# The electron affinity, surface energy and mean nearest-neighbour distance of films that contain nitrogen

For 10 films that contain nitrogen, the electron affinity, surface energy and mean nearest-neighbour distance were calculated with HSE06, using VASP 6.6.1. The table collects the results.

```
crystal        crystal structure    film  electron affinity (eV)  surface energy (J/m²)  mean nearest-neighbour distance (Å)
ScBN2(11-20)                P3m1   4.6 Å                   1.507                 -0.394                                 1.62
Mg3BN3(110)               P4/mmm   6.5 Å                   2.809                  0.760                                 1.74
AlBN2(11-20)                 R3m   5.7 Å                   2.130                  0.803                                 1.54
GaBN2(11-20)                P3m1   4.3 Å                   3.107                  1.061                                 1.58
AlBPN(11-20)                P3m1   7.9 Å                   3.037                  1.391                                 1.70
TaNO(100)                 P2_1/c   9.8 Å                   4.888                  1.412                                 1.98
ScGaN2(10-10)               R-3m   5.4 Å                   2.137                  1.546                                 1.92
InAlN2(010)               Pna2_1  10.0 Å                   3.720                  1.881                                 1.91
SiGeN2O(010)                  Cc   5.6 Å                   3.669                  1.976                                 1.66
SiN2(110)                   Pa-3   7.9 Å                   4.463                  4.843                                 1.58
```

There is a tendency for the surface energy to be higher in crystals whose electron affinity is larger. GaBN2(11-20) and ScGaN2(10-10) go against the tendency. With 3.107 eV against 2.137 eV, the electron affinity of GaBN2(11-20) is larger, while its surface energy, 1.061 J/m², is lower than that of ScGaN2(10-10), 1.546 J/m². Another exception: TaNO(100) has a larger electron affinity than SiGeN2O(010) (4.888 eV against 3.669 eV), yet its surface energy is lower, 1.412 J/m² compared with 1.976 J/m². The 5 crystals that contain boron have a mean electron affinity of 2.518 eV, the others one of 3.775 eV. The electron affinity ranges from 1.507 eV for ScBN2(11-20) to 4.888 eV for TaNO(100).